The table lists outward shift of the neighbours, defect formation energy and maximum shift of a host atom for 12 point defects in crystals that contain sulfur, calculated at the PET-MAD-S 1.6+D3(BJ) level with UPET.

```
crystal,crystal structure,defect,mean outward shift of neighbours (Å),defect formation energy (eV),max. shift of a host atom (Å)
Ga8Se5S3,P3m1,"Se vacancy (site 4 of 5), cell of 47 atoms",-0.325,3.1,0.332
GaS,R-3m,"S vacancy, cell of 27 atoms",-0.297,3.5,0.326
PtSnSe2S2,P2/m,"Pt-on-Se antisite, cell of 24 atoms",-0.234,1.8,0.573
Sb2Te2S,P1,"Sb-on-S antisite (site 1 of 3), cell of 30 atoms",-0.040,0.5,0.238
Sn3Se2S4,–,"Se-on-Sn antisite (next to 5 S and 1 Se), sheet, cell of 27 atoms",-0.016,2.5,0.028
WMoS4,P-6m2,"S vacancy (next to 3 W), cell of 23 atoms",0.029,3.7,0.052
MoSeS,P-6m2,"Se-on-S antisite, cell of 24 atoms",0.033,0.5,0.034
Ga4Se3S,P3m1,"Se-on-S antisite, cell of 32 atoms",0.036,0.2,0.037
Mg3Zn2S5,I4/mmm,"Mg vacancy (site 2 of 2), cell of 49 atoms",0.089,5.1,0.220
GaInS2,R3m,"In-on-Ga antisite, cell of 28 atoms",0.151,0.0,0.160
SrBiS2F,–,"F vacancy, sheet, cell of 19 atoms",0.167,5.4,0.336
Zr2SeS3,P3m1,"S vacancy (site 3 of 3), cell of 53 atoms",0.294,3.0,0.295
```

Knowing the maximum shift of a host atom of a crystal here says little about its outward shift of the neighbours.

All defects are in the neutral state. Their energies refer to exchange of atoms with the pure elements.